# The lattice parameter a and shear modulus of crystals of space group Fm-3m that contain fluorine

Using the unnamed code at the PBE level, we calculated the lattice parameter a and shear modulus of 6 crystals of space group Fm-3m that contain fluorine. The table summarizes the results.

```
crystal	a (Å)	shear modulus (GPa)
ZrNiF6	8.08	34.78
ZrZnF6	8.15	29.07
ZrMnF6	8.31	24.48
Cs2NaMoF6	9.00	16.60
Cs2TlMoF6	9.56	10.14
Cs6TeSF2	11.65	8.64
```

Sorting by shear modulus gives exactly the reverse of the order by lattice parameter a. For the 3 crystals that contain zirconium, the shear modulus averages 29.44 GPa, compared with 11.79 GPa for the rest.